### Table of elastic constant C12, mean nearest-neighbour distance and elastic constant C33 for crystals that contain cadmium

The table below lists elastic constant C12, mean nearest-neighbour distance and elastic constant C33 for 13 crystals that contain cadmium. All values were calculated at the PET-OMAD-S level with UPET 0.3.1.

```
crystal,structure,C12 (GPa),mean nearest-neighbour distance (Å),C33 (GPa)
CdRuAsP,R3m,128.15,2.327,90.76
CdSiN2,P3m1,101.86,1.833,393.01
CdGeN2,R3m,79.57,1.922,306.79
CdRuBiP,R3m,61.16,2.591,84.57
Be3CdSe3S,R3m,46.37,2.235,131.51
Zn2Cd4Se3S3,P3m1,46.27,2.480,106.32
ZnCd2SeS2,P3m1,44.07,2.442,110.28
Mg3Cd3Se5S,P3m1,43.95,2.562,75.50
CdSnSb2,R3m,39.43,2.781,62.52
Li4Ga2CdPd,R3m,37.51,2.593,118.18
CdAs2,I4_122,33.80,2.529,80.60
Zn2Cd2Te3Se,R3m,33.19,2.608,81.69
MgZnCdTe3,P6_3mc,32.07,2.713,72.42
```

In general, the mean nearest-neighbour distance is smaller where the elastic constant C33 is higher. The relation is a tendency, not a rule. The tendency does not hold for Li4Ga2CdPd compared with CdRuAsP. With a higher elastic constant C33 (118.18 GPa, against 90.76 GPa for CdRuAsP), Li4Ga2CdPd has a larger mean nearest-neighbour distance, 2.593 Å against 2.327 Å.